## Crystals of space group P-3m1: elastic constant C44, elastic constant C12 and volume per atom

Listed: elastic constant C44, elastic constant C12 and volume per atom of 7 crystals of space group P-3m1, computed with PET-OMat-S in UPET 0.3.1.

\begin{tabular}{lrrr}
\hline
crystal & C44 (GPa) & C12 (GPa) & volume per atom (Å³) \\
\hline
InAuSn2 & 9.8 & 33.4 & 28.51 \\
Ag2Pb3 & 9.2 & 41.1 & 27.65 \\
SrCaCu2Sb2 & 28.3 & 35.6 & 24.91 \\
NiPd5 & 41.2 & 133.2 & 14.65 \\
Hf3Fe6Sn2C & 12.6 & 20.2 & 13.89 \\
MnCo2CuGe2 & 26.7 & 137.5 & 12.45 \\
ZrV2N3 & 155.4 & 132.2 & 9.92 \\
\hline
\end{tabular}

Of all entries, InAuSn2 has the largest volume per atom (28.51 Å³) and ZrV2N3 the smallest (9.92 Å³). A larger volume per atom mostly goes with a lower elastic constant C44 here. The trend is not followed by SrCaCu2Sb2 and Hf3Fe6Sn2C. The volume per atom of SrCaCu2Sb2 is larger (24.91 Å³, against 13.89 Å³ for Hf3Fe6Sn2C), while the elastic constant C44 of SrCaCu2Sb2, at 28.3 GPa, is higher than the 12.6 GPa of Hf3Fe6Sn2C. One more exception concerns NiPd5 and MnCo2CuGe2. The volume per atom is larger for NiPd5 (14.65 Å³) than for MnCo2CuGe2 (12.45 Å³), while the elastic constant C44 of NiPd5 (41.2 GPa) is higher than that of MnCo2CuGe2 (26.7 GPa).